**Calculated band gaps for crystals with the rock-salt structure that contain chlorine**

The table lists band gaps for 8 crystals with the rock-salt structure that contain chlorine, calculated with HSE06@PBE in GPAW. Relaxation was done separately, with r2SCAN, ahead of these calculations. Mean atomic mass comes from the formula alone, not from the calculations.

| crystal | band gap (eV) | mean atomic mass (u) |
|---|---|---|
| InCl | 2.0 | 75.1 |
| LiCl | 7.8 | 21.2 |
| TlCl | 3.1 | 119.9 |
| CsCl | 6.2 | 84.2 |
| AgCl | 2.4 | 71.7 |
| NaCl | 6.5 | 29.2 |
| KCl | 6.5 | 37.3 |
| RbCl | 6.2 | 60.5 |

In most cases a larger band gap comes with a lower mean atomic mass. TlCl and InCl run against this: TlCl has the larger band gap (3.1 eV against 2.0 eV), yet its mean atomic mass is higher, 119.9 u against 75.1 u. The band gap spans 2.0 eV (InCl) to 7.8 eV (LiCl).